# Calculated ionisation energy, mean nearest-neighbour distance and band gap of sheets that contain tungsten

The table reports ionisation energy, mean nearest-neighbour distance and band gap for 8 sheets that contain tungsten. These values were not measured but calculated, with PBE+D3(BJ) in GPAW.

```
crystal                     form  ionisation energy (eV)  mean nearest-neighbour distance (Å)  band gap (eV)
W2MoS6              single layer                   5.774                               2.4062            1.8
WMoS4               single layer                   5.813                               2.4050            1.8
WMo3S8              single layer                   5.872                               2.4031            1.8
W2Se3S              single layer                   5.186                               2.4726            1.7
WS2        turned 180°, S over S                   5.499                               2.4095            1.6
WSe2     turned 180°, Se over Se                   5.068                               2.5357            1.5
WO2                 single layer                   6.372                               2.0478            1.4
WS3                     3 layers                   5.834                               2.2044            1.0
```

Crystals with a larger mean nearest-neighbour distance tend to have a lower ionisation energy. The tendency does not hold for WMo3S8 and WS3. With a mean nearest-neighbour distance of 2.4031 Å, WMo3S8 exceeds WS3 (2.2044 Å), but its ionisation energy, 5.872 eV, is higher than that of WS3, 5.834 eV. The largest mean nearest-neighbour distance in the table is found for WSe2 (2.5357 Å), and the smallest mean nearest-neighbour distance for WO2 (2.0478 Å).